Status of the maximum atomic spin moment and density of states near the Fermi level calculations for hydrogen interstitials

The table below lists the maximum atomic spin moment and density of states near the Fermi level I have calculated so far for 9 hydrogen interstitials, using r2SCAN in the unnamed code. For the structures I used geometries previously relaxed with PBEsol.

```
crystal   crystal structure                            defect  max. spin moment of an atom (μB)  DOS within 0.4 eV of the Fermi level (states/eV per atom)
NaNiO2                 C2/m  H interstitial, cell of 37 atoms                               1.0                                                      0.173
TiVO4               P-42_1m  H interstitial, cell of 25 atoms                               1.0                                                      0.274
Fe2B                 I4/mcm  H interstitial, cell of 25 atoms                               2.3                                                      0.455
ThCr2Si2             I4/mmm  H interstitial, cell of 26 atoms                               2.7                                                      0.481
MnSe2                  Pa-3  H interstitial, cell of 25 atoms                               3.2                                                      0.522
LaCoSi               P4/nmm  H interstitial, cell of 25 atoms                               0.6                                                      0.541
LuFe2           cubic Laves  H interstitial, cell of 25 atoms                               2.4                                                      0.626
CrSi                  P2_13  H interstitial, cell of 33 atoms                               1.3                                                      0.655
HfCo2           cubic Laves  H interstitial, cell of 25 atoms                               1.3                                                      0.722
```

As far as these results go, there is no clear link between density of states near the Fermi level and maximum atomic spin moment. I find the highest density of states near the Fermi level for the H interstitial in HfCo2, at 0.722 states/eV per atom, and the lowest density of states near the Fermi level for the H interstitial in NaNiO2, at 0.173 states/eV per atom.